Calculated values of maximum atomic spin moment and maximum gap near the Fermi level for point defects in crystals that contain silicon

The maximum atomic spin moment and maximum gap near the Fermi level of 14 point defects in crystals that contain silicon were computed at the r2SCAN level with GPAW. The table below gives the results. The crystal structures had been relaxed with PBE before these calculations.

```
crystal,crystal structure,defect,max. spin moment of an atom (μB),max. gap near the Fermi level (eV)
Si3N4,I-43d,"Si vacancy, cell of 27 atoms",0.3,3.4
Si2GeO6,C2,"Bi-doped, cell of 36 atoms",0.1,3.3
Zn2SiO4,I-42d,"Zn vacancy, cell of 27 atoms",0.2,3.3
Si2GeSnO8,Cmmm,"Si vacancy, cell of 23 atoms",0.4,2.7
HfSi2SnO8,I-4m2,25% B,0.2,2.7
SiGeS4,I-4,"Ga-doped, cell of 30 atoms",0.1,2.6
SiGe2PbO8,C2,12.5% N,0.4,1.9
Si3Ge3N8,Pm,6.25% C,0.2,1.8
Zn4SiSnO8,F-43m,"Zn vacancy, cell of 27 atoms",0.1,1.8
Si5GeN8,I-4,"O-doped, cell of 28 atoms",0.2,1.6
SiC,zinc blende,"In-doped, cell of 54 atoms",0.1,1.4
SiO2,Pna2_1,"Cu interstitial, cell of 25 atoms",0.2,1.3
SiGe5N8,Pm,"Ge vacancy (site 1 of 5), cell of 27 atoms",0.4,1.3
Si3Ge,R3m,"Ge vacancy, +1.5% biaxial strain in the (0001) plane, cell of 27 atoms",0.2,0.3
```

Across the entries, the maximum gap near the Fermi level and the maximum atomic spin moment varied without a clear pattern between them. The maximum gap near the Fermi level was largest for the Si vacancy in Si3N4, with 3.4 eV, and smallest for the Ge vacancy in Si3Ge, with 0.3 eV.